The table lists the change in volume per atom and distance to the site's neighbours of 12 point defects in crystals that contain silicon, calculated with GFN1-xTB in tblite.

```
crystal    crystal structure                      defect  change in volume (%)  mean distance to neighbours (Å)
Si2Ge5Sn3                R3m                      20% As                -0.102                           2.5236
SiSn                   I-4m2                     16.7% B               -12.639                           2.0891
Si5Ge3                  P3m1  Al-doped, cell of 32 atoms                 0.627                           2.4833
Si7Ge3                  Imm2                    7.14% Ga                 1.749                           2.5247
Si2GeSn                P-4m2  Ga-doped, cell of 32 atoms                 0.751                           2.4910
Si3Ge5Sn2               Imm2  Sb-doped, cell of 30 atoms                 1.450                           2.6335
SiGe                   P-6m2  Mg-doped, cell of 32 atoms                 1.250                           2.5773
SiGeSn                 P-3m1                     12.5% P                -0.745                           2.4558
Si3Ge2Sn                P3m1  In-doped, cell of 24 atoms                -1.777                           2.6752
SiGe2Sn                  R3m                       25% B                -8.834                           2.1869
Si5SnC6                   Cm                     8.33% B                 1.720                           2.0367
Si5GeN8                   Pm                     6.25% O                 1.902                           1.9423
```

Range of the distance to the site's neighbours: from 1.9423 Å for Si5GeN8 with 6.25% O to 2.6752 Å for In-doped Si3Ge2Sn. In this set, the distance to the site's neighbours is no guide to the change in volume per atom.